We calculated the volume per atom and lattice parameter b of 9 crystals of space group Cm with BLYP+D3, using SIESTA 5.4.2. The results are collected in the table.

| crystal | volume per atom (Å³) | b (Å) |
|---|---|---|
| Al2GaAs2P | 23.1 | 4.0320 |
| Al2GaSb2P | 27.3 | 4.2638 |
| AlIn3P4 | 25.6 | 4.1490 |
| AlIn3N4 | 14.8 | 3.4615 |
| AlIn3Sb4 | 35.5 | 4.6294 |
| Ga4Sb3As | 29.2 | 4.3436 |
| Al2GaPN2 | 14.0 | 3.4017 |
| AlIn3As4 | 28.4 | 4.2970 |
| ZnCd2Te3 | 33.8 | 4.5646 |

The volume per atom and the lattice parameter b put the crystals in identical order. The volume per atom was largest for AlIn3Sb4 (35.5 Å³) and smallest for Al2GaPN2 (14.0 Å³).